The table below lists the density and shear modulus of 7 crystals of three elements, calculated with r2SCAN+D3(BJ)-ATM in the unnamed code.

| crystal | density (g/cm³) | shear modulus (GPa) |
|---|---|---|
| Al2PN (R3m) | 2.76 | 67.3 |
| ZrSi3O8 (P2/m) | 4.70 | 171.7 |
| In4Bi3Sb (P-43m) | 6.74 | 17.0 |
| Mg2SeS (P-4m2) | 2.75 | 19.1 |
| In4SbP3 (P-43m) | 5.06 | 30.3 |
| TiSiO4 (P-42_1m) | 4.30 | 158.6 |
| ScAlO3 (R3c) | 4.11 | 111.4 |

The highest density in the table belongs to In4Bi3Sb (6.74 g/cm³), the lowest to Mg2SeS (2.75 g/cm³). For the crystals listed, the shear modulus gives no reliable indication of the density.